# Crystals that contain tellurium: effective hole mass and band gap

Below are 9 crystals that contain tellurium. Their effective hole mass and band gap were calculated with r2SCAN. The program was the unnamed code. Before these calculations, all structures were relaxed with PBE. Note the difference between the columns. The mean atomic mass follows from the formula, not from the calculations.

| crystal | structure | hole mass (mₑ) | mean atomic mass (u) | band gap (eV) |
|---|---|---|---|---|
| Mg3TeS2 | P3m1 | 0.5 | 44.11 | 1.9 |
| Na4MgTe2Br2 | I4/mmm | 0.6 | 59.03 | 1.1 |
| In8TeSeS6 | Cm | 0.9 | 82.34 | 1.5 |
| Sc2Ge2Te5 | Cm | 0.3 | 97.02 | 0.9 |
| GeSnTeSe | R3m | 0.1 | 99.48 | 0.5 |
| GeSn2Te2Se | P3m1 | 0.1 | 107.37 | 0.5 |
| ZnCd4Te5 | Imm2 | 0.2 | 115.30 | 1.1 |
| Cd2HgTe2Se | Imm2 | 0.1 | 126.60 | 0.4 |
| Pb4Te2SeS | Pmm2 | 0.1 | 149.38 | 0.7 |

Group the crystals by whether they contain sulfur. There are 3 that do, with a mean effective hole mass of 0.5 mₑ. The others have a mean effective hole mass of 0.2 mₑ. The band gap and the effective hole mass tend to rise together. There may be exceptions. Compare Mg3TeS2 with Na4MgTe2Br2. Mg3TeS2 has a band gap of 1.9 eV, Na4MgTe2Br2 one of 1.1 eV. Still, Mg3TeS2 has a smaller effective hole mass, with 0.5 mₑ against 0.6 mₑ.